Surface energy and mean nearest-neighbour distance of films that contain vanadium

The table below lists the surface energy and mean nearest-neighbour distance of 13 films that contain vanadium, as calculated with PET-OMat-S in UPET 0.3.1.

| crystal | crystal structure | film | surface energy (J/m²) | mean nearest-neighbour distance (Å) |
|---|---|---|---|---|
| Li2VAlO4(100) | Pmmn | 8.1 Å | 0.6 | 1.88 |
| V3S4(0001) | P6_3/m | 8.0 Å | 0.8 | 2.29 |
| VSn2(010) | Fddd | 9.5 Å | 1.0 | 2.71 |
| VAu4(110) | I4/m | 9.1 Å | 1.1 | 2.79 |
| HfTiVN3(010) | Imm2 | 6.5 Å | 1.1 | 2.10 |
| VMoN2(10-10) | P-3m1 | 9.7 Å | 1.9 | 2.05 |
| VNiSi(110) | half-Heusler | 7.8 Å | 2.0 | 2.32 |
| TiVSi4(110) | F222 | 6.1 Å | 2.3 | 2.44 |
| VW2N3(010) | Amm2 | 4.3 Å | 2.3 | 2.06 |
| ScVB2(010) | P2_1/m | 7.6 Å | 2.5 | 2.01 |
| VCoSi(110) | half-Heusler | 7.7 Å | 2.5 | 2.28 |
| TaV2W3(010) | Cmmm | 6.7 Å | 2.8 | 2.66 |
| VCo2MoSi2(100) | Pmn2_1 | 5.3 Å | 2.8 | 2.32 |

Comparing the surface energy with the mean nearest-neighbour distance across the table reveals no evident trend. The largest mean nearest-neighbour distance in the table belongs to VAu4(110) (2.79 Å), the smallest to Li2VAlO4(100) (1.88 Å).